Computed minimum direct gap, surface energy and mean nearest-neighbour distance, films that contain arsenic

This page collects minimum direct gap, surface energy and mean nearest-neighbour distance for 8 films that contain arsenic. All values come from PBE calculations in GPAW.

```
crystal	crystal structure	film	minimum direct gap (eV)	surface energy (J/m²)	mean nearest-neighbour distance (Å)
In2AsP(11-20)	R3m	4.3 Å	1.683	0.41	2.5461
Al3SbAsP(11-20)	P3m1	8.2 Å	1.168	0.58	2.4459
AlGaSbAs(11-20)	P3m1	8.5 Å	1.149	0.41	2.5191
InAs(11-20)	wurtzite	6.5 Å	1.149	0.43	2.6561
GaAs(110)	zinc blende	10.2 Å	0.931	0.57	2.4822
AlIn2SbAs2(100)	Imm2	8.7 Å	0.909	0.44	2.6030
In2SbAs(11-20)	P3m1	9.0 Å	0.894	0.30	2.7002
AlInAsP(11-20)	R3m	6.2 Å	0.538	0.61	2.4527
```

Of all crystals in the table, In2SbAs(11-20) has the largest mean nearest-neighbour distance (2.7002 Å) and Al3SbAsP(11-20) the smallest (2.4459 Å). The table shows a tendency for surface energy to fall where mean nearest-neighbour distance rises. One departure is seen for AlIn2SbAs2(100), whose mean nearest-neighbour distance of 2.6030 Å is larger than the 2.5191 Å of AlGaSbAs(11-20), while its surface energy of 0.44 J/m² is higher than the 0.41 J/m² of AlGaSbAs(11-20).